# Table of crystals that contain aluminium: mean nearest-neighbour distance, minimum direct gap and effective hole mass

Below, the mean nearest-neighbour distance, minimum direct gap and effective hole mass of 16 crystals that contain aluminium are shown. These values were obtained from r2SCAN calculations in GPAW 26.7.0.

| crystal | structure | mean nearest-neighbour distance (Å) | minimum direct gap (eV) | hole mass (mₑ) |
|---|---|---|---|---|
| AlGa4Sb5 | Imm2 | 2.653 | 0.7 | 0.093 |
| Ga3AlAs4 | Amm2 | 2.458 | 1.2 | 0.152 |
| Al2GaSb2As | P3m1 | 2.560 | 0.7 | 0.162 |
| AlIn2SbP2 | I-4m2 | 2.533 | 0.8 | 0.179 |
| AlGa2As2P | I-4m2 | 2.421 | 1.8 | 0.204 |
| Al3SbAs2 | I-4m2 | 2.510 | 1.6 | 0.241 |
| AlAgTe2 | I-42d | 2.673 | 1.7 | 0.311 |
| AlBP2 | P-4m2 | 2.123 | 1.0 | 0.318 |
| YAlN2 | P4/nmm | 1.985 | 0.8 | 0.437 |
| CaTiAl2O6 | P4/mmm | 1.951 | 1.0 | 0.656 |
| CaHfAl2O6 | P4/mmm | 1.966 | 3.3 | 0.838 |
| YAlO3 | R-3c | 1.962 | 5.7 | 0.971 |
| LaLuAl2O6 | R32 | 1.984 | 5.5 | 0.976 |
| CaTiAl2O6 | R32 | 1.890 | 2.5 | 1.029 |
| LuAlO3 | P6_3/mmc | 1.929 | 4.6 | 1.207 |
| TaAlO4 | Cmmm | 1.944 | 2.4 | 1.642 |

When the crystals are compared, a larger mean nearest-neighbour distance is usually matched by a smaller effective hole mass. One exception is AlAgTe2 compared with Ga3AlAs4: AlAgTe2 has the larger mean nearest-neighbour distance of the two (2.673 Å against 2.458 Å), yet its effective hole mass is larger (0.311 mₑ against 0.152 mₑ). At the top of the range in effective hole mass stands TaAlO4, with 1.642 mₑ. At the bottom stands AlGa4Sb5, with 0.093 mₑ.